## Computed volume per atom and minimum optical phonon frequency of crystals of space group Pmmm

The table below lists the volume per atom and minimum optical phonon frequency of 16 crystals of space group Pmmm, all calculated with MACE-MPA-0 in MACE.

<table>
<tr><th>crystal</th><th>volume per atom (Å³)</th><th>min. optical phonon at Γ (cm⁻¹)</th></tr>
<tr><td>Ba2Hf2SO5</td><td>16.75</td><td>−224</td></tr>
<tr><td>Ba2Sn2SO5</td><td>16.72</td><td>−162</td></tr>
<tr><td>Cd3Ge3Te5S</td><td>26.86</td><td>−160</td></tr>
<tr><td>Ag3Pt3Si2</td><td>15.77</td><td>−97</td></tr>
<tr><td>ZrTa7Si8</td><td>15.78</td><td>−77</td></tr>
<tr><td>Hf2TiTaSi4</td><td>16.43</td><td>−71</td></tr>
<tr><td>Hf4AlGa3</td><td>18.40</td><td>23</td></tr>
<tr><td>BaMgGa4</td><td>25.03</td><td>26</td></tr>
<tr><td>MgTa2Au</td><td>17.82</td><td>45</td></tr>
<tr><td>NbCoRuMo</td><td>14.57</td><td>48</td></tr>
<tr><td>HfWSn2O8</td><td>12.69</td><td>65</td></tr>
<tr><td>Fe3Ni7Pt2</td><td>12.09</td><td>84</td></tr>
<tr><td>CoNi2Cu3</td><td>11.42</td><td>94</td></tr>
<tr><td>ZrHf3C3O</td><td>12.46</td><td>108</td></tr>
<tr><td>HfTi2CrN4</td><td>9.84</td><td>114</td></tr>
<tr><td>Ti4CN3</td><td>9.64</td><td>138</td></tr>
</table>

The largest volume per atom in the table was found for Cd3Ge3Te5S (26.86 Å³), the smallest volume per atom for Ti4CN3 (9.64 Å³). A larger volume per atom tended to go with a lower minimum optical phonon frequency in this set. Comparing MgTa2Au with Ag3Pt3Si2 went against the tendency: the volume per atom of MgTa2Au was larger (17.82 Å³ against 15.77 Å³), yet its minimum optical phonon frequency was higher (45 cm⁻¹ against −97 cm⁻¹). Likewise, Ba2Sn2SO5 had a minimum optical phonon frequency of −162 cm⁻¹ while BaMgGa4 had one of 26 cm⁻¹, which was higher, even though BaMgGa4 had the larger volume per atom (25.03 Å³ against 16.72 Å³). Although their volume per atom was almost equal, at 16.75 Å³ for Ba2Hf2SO5 and 16.43 Å³ for Hf2TiTaSi4, the minimum optical phonon frequency differed clearly, with −224 cm⁻¹ for Ba2Hf2SO5 and −71 cm⁻¹ for Hf2TiTaSi4.

We listed imaginary phonon frequencies as negative numbers in the table. A negative frequency therefore meant that the structure was not stable in this form.